Results for point defects in crystals that contain sulfur: maximum gap near the Fermi level and distance to the site's neighbours

I ran PBE+D3(BJ) calculations in the unnamed code for 10 point defects in crystals that contain sulfur, and the table gives their maximum gap near the Fermi level and distance to the site's neighbours.

```
crystal,crystal structure,defect,max. gap near the Fermi level (eV),mean distance to neighbours (Å)
Sb2TeSeS,P2/m,12.5% Hg,0.54,3.10
Sb2SeSI2,P2_1/m,12.5% Pb,1.29,3.09
In4Te2SeS,P3m1,"Sb-doped, cell of 32 atoms",0.24,2.79
Al2SeS,P-6m2,"I-doped, cell of 72 atoms",1.07,2.77
WMoSe2S2,Cm,"Sb-doped, cell of 36 atoms",0.63,2.71
W4SeS7,P3m1,3.57% Cl,0.27,2.52
SnS2,CdI2 type,"16.7% Ga, +1.6% biaxial strain in the (0001) plane",0.66,2.51
MoSeS,R3m,"11.1% Cl, −3% biaxial strain in the (0001) plane",0.78,2.45
WSeS,C2/m,"P-doped, cell of 24 atoms",0.59,2.41
ZrSeS,C2/m,25% N,0.44,2.06
```

The maximum gap near the Fermi level is largest for Sb2SeSI2 with 12.5% Pb (1.29 eV) and smallest for Sb-doped In4Te2SeS (0.24 eV). There is no clear trend linking the maximum gap near the Fermi level to the distance to the site's neighbours in these results.